For 11 point defects in crystals that contain tellurium we calculated the substitution energy, distance to the site's neighbours, density of states near the Fermi level and change in volume per atom with PBE+D3(BJ) in the unnamed code, and the results are in the table below.

| crystal | crystal structure | defect | substitution energy (eV) | mean distance to neighbours (Å) | DOS within 0.4 eV of the Fermi level (states/eV per atom) | change in volume (%) |
|---|---|---|---|---|---|---|
| Hf2Te2SeS | Cm | As-doped, cell of 24 atoms | 2.1 | 2.63 | 0.236 | -0.26 |
| WTe2 | Pmn2_1 | As-doped, cell of 24 atoms | 0.3 | 2.56 | 0.295 | -2.37 |
| Pt2TeSe2S | Pm | N-doped, cell of 24 atoms | 3.5 | 2.18 | 0.300 | -1.82 |
| NbW3Te8 | Pm | V-doped, cell of 48 atoms | 0.4 | 2.75 | 0.314 | -0.56 |
| WMoTe4 | P2_1/m | Se-doped, cell of 24 atoms | -0.6 | 2.54 | 0.329 | -0.75 |
| Zr3Te5S | P3m1 | Bi-doped, cell of 36 atoms | 1.3 | 3.03 | 0.372 | -0.52 |
| PtSnTe4 | P2/m | Sb-doped, cell of 24 atoms | 0.4 | 3.00 | 0.419 | 0.20 |
| HfTiTe4 | P-3m1 | Nb-doped, cell of 24 atoms | 1.2 | 2.82 | 0.441 | -1.80 |
| Cu2TeSe | Pmm2 | Ag-doped, cell of 32 atoms | 0.3 | 2.72 | 0.443 | 1.18 |
| Bi8TeSe3 | P3m1 | Sn-doped, cell of 48 atoms | 0.2 | 3.20 | 0.448 | -0.56 |
| Sc2TeSe | P3m1 | I-doped, cell of 36 atoms | 0.6 | 3.00 | 0.614 | 0.05 |

There is a rough trend that the density of states near the Fermi level is higher where the distance to the site's neighbours is larger. The trend breaks for Bi-doped Zr3Te5S and Ag-doped Cu2TeSe. Bi-doped Zr3Te5S has a distance to the site's neighbours of 3.03 Å and Ag-doped Cu2TeSe one of 2.72 Å, yet the density of states near the Fermi level is 0.372 states/eV per atom for Bi-doped Zr3Te5S and 0.443 states/eV per atom for Ag-doped Cu2TeSe, so lower for Bi-doped Zr3Te5S. We see this again for As-doped Hf2Te2SeS compared with N-doped Pt2TeSe2S: the distance to the site's neighbours is 2.63 Å for As-doped Hf2Te2SeS and 2.18 Å for N-doped Pt2TeSe2S, so As-doped Hf2Te2SeS has the larger distance to the site's neighbours, but the density of states near the Fermi level of As-doped Hf2Te2SeS is lower at 0.236 states/eV per atom versus 0.300 states/eV per atom. I-doped Sc2TeSe comes out with the highest density of states near the Fermi level, at 0.614 states/eV per atom, while As-doped Hf2Te2SeS has the lowest density of states near the Fermi level, at 0.236 states/eV per atom. If we split the table, the 3 crystals that contain sulfur average 0.303 states/eV per atom in density of states near the Fermi level, and the remaining ones 0.413 states/eV per atom. These are neutral defects, with energies given for exchange of atoms with the pure elements.